Computed density of states near the Fermi level, work function and surface energy across films that contain aluminium

Using VASP with PBE, we obtained the density of states near the Fermi level, work function and surface energy of 13 films that contain aluminium, listed below.

```
crystal,crystal structure,film,DOS within 0.2 eV of the Fermi level (states/eV per atom),work function (eV),surface energy (J/m²)
Ba2AlSb(010),Amm2,7.9 Å,1.0,2.98,0.61
SrAl2GaSi(11-20),P-3m1,4.2 Å,0.8,3.74,0.76
Al2Cu(10-10),CdI2 type,5.0 Å,0.5,4.31,1.02
AlCu(001),Pmmn,20.7 Å,0.3,4.13,1.26
Al3Cu2(10-10),P-3m1,3.6 Å,0.6,4.30,1.44
Al6CuPt2(10-10),P-3m1,10.8 Å,0.4,4.30,1.51
Ti2AlCu(110),Pmmm,7.0 Å,1.2,4.27,1.71
TiAlCo2(110),P4/mmm,8.3 Å,0.5,4.47,1.81
TiAl6W(010),C2/m,7.6 Å,0.6,4.38,1.82
VAl3(100),I4/mmm,9.4 Å,0.6,4.41,1.89
AlCo(100),Pmmn,9.4 Å,1.0,4.29,1.94
TaAl(010),Cmmm,14.8 Å,0.5,4.08,2.00
ZrAlNi(10-10),P-62m,6.0 Å,0.9,3.61,2.10
```

ZrAlNi(10-10) shows the highest surface energy in the table, at 2.10 J/m², while Ba2AlSb(010) shows the lowest, at 0.61 J/m². In this table, the surface energy and the work function show no clear relation.